**Ionisation energy, electron affinity and band gap of films that contain phosphorus**

Below are the ionisation energy, electron affinity and band gap for 13 films that contain phosphorus. All values were calculated with HSE06@PBE using GPAW 26.7.0. Structures were not relaxed with the method used here but earlier, with PBE.

| crystal | crystal structure | film | ionisation energy (eV) | electron affinity (eV) | band gap (eV) |
|---|---|---|---|---|---|
| Li3P(11-20) | P6_3/mmc | 10.6 Å | 4.630 | 3.0 | 1.62 |
| AlIn4P5(100) | I-4 | 18.5 Å | 4.742 | 3.1 | 1.63 |
| In3AsP2(11-20) | P3m1 | 4.3 Å | 5.670 | 3.3 | 2.34 |
| Al2GaInP4(010) | Cm | 4.0 Å | 6.251 | 3.4 | 2.80 |
| Ga2AsP(100) | Pmn2_1 | 4.0 Å | 6.088 | 3.5 | 2.62 |
| Ga4As3P(010) | Cm | 8.0 Å | 5.434 | 3.7 | 1.74 |
| GaP(110) | – | 12 Å, P at the surface | 5.759 | 3.9 | 1.86 |
| Al2AsP(11-20) | R3m | 9.9 Å | 5.899 | 4.3 | 1.56 |
| ZnGeP2(110) | I-42d | 7.8 Å | 5.789 | 4.4 | 1.37 |
| Ga5AsP4(100) | Imm2 | 5.9 Å | 5.749 | 4.7 | 1.07 |
| Ga6AsP5(100) | C2 | 5.9 Å | 5.694 | 4.7 | 1.00 |
| Al6As5P(010) | Cm | 6.0 Å | 5.851 | 4.8 | 1.03 |
| Al3AsP2(100) | Pmn2_1 | 5.9 Å | 5.920 | 4.9 | 1.01 |

In most cases, a crystal with a larger electron affinity has a smaller band gap. Compare Ga2AsP(100) with Li3P(11-20). The electron affinity of Ga2AsP(100) is larger (3.5 eV against 3.0 eV), while its band gap is larger (2.62 eV against 1.62 eV). Averaged over the 3 crystals that contain indium, the band gap is 2.26 eV, compared with 1.49 eV for the rest. Al2GaInP4(010) has the largest band gap in the table, 2.80 eV, and Ga6AsP5(100) the smallest, 1.00 eV.